For 12 crystals of space group P-6m2, the density, volume per atom and formation energy were calculated with RPBE, using SIESTA, and are listed below. The calculations do not determine the mean atomic mass, which the formula gives.

| crystal | mean atomic mass (u) | density (g/cm³) | volume per atom (Å³) | formation energy (eV/atom) |
|---|---|---|---|---|
| Ta2VN3 | 75.8 | 12.085 | 10.42 | −1.1450 |
| Co6WMo | 79.2 | 11.118 | 11.82 | −0.0259 |
| Co3Ni3WMo | 79.1 | 10.955 | 11.99 | −0.0296 |
| Ni6WMo | 79.0 | 10.722 | 12.23 | −0.0339 |
| MgSi3 | 27.1 | 2.668 | 16.89 | 0.4137 |
| La2FeBiO6 | 63.9 | 6.221 | 17.05 | −2.2311 |
| Hf6BiSb | 175.2 | 12.695 | 22.92 | −0.0504 |
| LiY6Ag | 81.0 | 4.516 | 29.79 | 0.1031 |
| Y6MgAg | 83.2 | 4.609 | 29.97 | 0.0127 |
| MgPb3 | 161.5 | 8.491 | 31.58 | −0.0056 |
| Ba2AgAuBi2 | 166.2 | 7.794 | 35.42 | −0.7740 |
| RbKBa6 | 118.6 | 3.173 | 62.04 | 0.2223 |

Ordering the crystals by density shows that the formation energy is generally lower where the density is higher. Co6WMo and La2FeBiO6 depart from this tendency. The density of Co6WMo is higher (11.118 g/cm³ against 6.221 g/cm³), but its formation energy is higher (−0.0259 eV/atom against −2.2311 eV/atom). Co3Ni3WMo and Ba2AgAuBi2 form another exception. Of the two, Co3Ni3WMo has the higher density, 10.955 g/cm³ against 7.794 g/cm³, but its formation energy of −0.0296 eV/atom is higher than the −0.7740 eV/atom of Ba2AgAuBi2. Hf6BiSb shows the highest density in the table, 12.695 g/cm³. The lowest density, 2.668 g/cm³, belongs to MgSi3.